Density, elastic constant C13, Poisson's ratio and elastic constant C44 of crystals of space group P4/mmm

Using MACE-MPA-0 in MACE, we calculated the density, elastic constant C13, Poisson's ratio and elastic constant C44 of 10 crystals of space group P4/mmm, and the results are listed below.

```
crystal    density (g/cm³)  C13 (GPa)  Poisson's ratio  C44 (GPa)
Fe2NiPd                9.0     130.14            0.309        101
Ba2ZrGeO6              6.3      89.69            0.239         95
Ti2NiMo                7.0      91.14            0.360         35
Mn3Al5Ag2              5.9      91.31            0.332         41
TaMoC2                11.5     208.18            0.292        148
Cs2AuAsI6              5.0       7.78            0.276          5
WMoTe2O12              5.4      16.90            0.236         66
Ru2SiGe                9.5     193.64            0.346         75
ZrVAl6                 4.0      86.27            0.277         79
Mg2SnPBr3              4.0      16.09            0.270         15
```

Crystals with a higher elastic constant C13 tend to have a higher density as well, though there are exceptions. Exceptions exist. Take ZrVAl6: its elastic constant C13, 86.27 GPa, is higher than that of Cs2AuAsI6, 7.78 GPa. Yet its density, 4.0 g/cm³, is lower than that of Cs2AuAsI6, 5.0 g/cm³.